Listed below are the ionisation energy, band gap and electron affinity of 14 films that contain titanium. All values were obtained from calculations with HSE06 in VASP. All calculations were performed on structures previously relaxed with r2SCAN.

```json
[
  {"crystal": "Li2TiF6(001)", "crystal structure": "P4_2/mnm", "film": "18.1 Å", "ionisation energy (eV)": 9.975, "band gap (eV)": 6.70, "electron affinity (eV)": 3.27},
  {"crystal": "Sr2ZrTiO6(100)", "crystal structure": "I4/m", "film": "5.6 Å", "ionisation energy (eV)": 6.417, "band gap (eV)": 5.06, "electron affinity (eV)": 1.36},
  {"crystal": "SrCaTi2O6(100)", "crystal structure": "I-42m", "film": "5.4 Å", "ionisation energy (eV)": 6.558, "band gap (eV)": 4.76, "electron affinity (eV)": 1.80},
  {"crystal": "ThTi2O6(010)", "crystal structure": "C2/m", "film": "7.6 Å", "ionisation energy (eV)": 7.418, "band gap (eV)": 4.75, "electron affinity (eV)": 2.66},
  {"crystal": "HfTiO4(010)", "crystal structure": "P2_12_12", "film": "5.1 Å", "ionisation energy (eV)": 7.750, "band gap (eV)": 4.54, "electron affinity (eV)": 3.21},
  {"crystal": "ZrTiO4(001)", "crystal structure": "C2/m", "film": "14.4 Å", "ionisation energy (eV)": 7.255, "band gap (eV)": 4.16, "electron affinity (eV)": 3.10},
  {"crystal": "TiGeO4(100)", "crystal structure": "I-4m2", "film": "5.6 Å", "ionisation energy (eV)": 7.854, "band gap (eV)": 3.85, "electron affinity (eV)": 4.00},
  {"crystal": "TiO2(110)", "crystal structure": "I4_1/amd", "film": "6.7 Å", "ionisation energy (eV)": 7.508, "band gap (eV)": 3.72, "electron affinity (eV)": 3.79},
  {"crystal": "TiSiC2(11-20)", "crystal structure": "P3m1", "film": "8.1 Å", "ionisation energy (eV)": 4.705, "band gap (eV)": 1.79, "electron affinity (eV)": 2.92},
  {"crystal": "HfTiSe4(010)", "crystal structure": "P2_1/m", "film": "7.7 Å", "ionisation energy (eV)": 6.491, "band gap (eV)": 1.58, "electron affinity (eV)": 4.91},
  {"crystal": "TiSnS4(110)", "crystal structure": "Imma", "film": "7.5 Å", "ionisation energy (eV)": 6.686, "band gap (eV)": 1.44, "electron affinity (eV)": 5.25},
  {"crystal": "HfTiS4(010)", "crystal structure": "Cmmm", "film": "8.4 Å", "ionisation energy (eV)": 6.811, "band gap (eV)": 1.33, "electron affinity (eV)": 5.48},
  {"crystal": "TiRhAs(110)", "crystal structure": "half-Heusler", "film": "4.1 Å", "ionisation energy (eV)": 4.434, "band gap (eV)": 0.95, "electron affinity (eV)": 3.48},
  {"crystal": "TiRuTe(110)", "crystal structure": "half-Heusler", "film": "10.7 Å", "ionisation energy (eV)": 4.384, "band gap (eV)": 0.88, "electron affinity (eV)": 3.50}
]
```

Li2TiF6(001) is found to have the largest band gap in the table (6.70 eV), while TiRuTe(110) has the smallest (0.88 eV). A larger electron affinity tends to go with a smaller band gap in this table. An exception is found in Li2TiF6(001) and ThTi2O6(010): Li2TiF6(001) has the larger electron affinity of the two (3.27 eV against 2.66 eV), yet its band gap is larger than that of ThTi2O6(010) (6.70 eV against 4.75 eV). Averaged over the 7 crystals that contain oxygen, the band gap is 4.41 eV, and averaged over the others, 2.10 eV.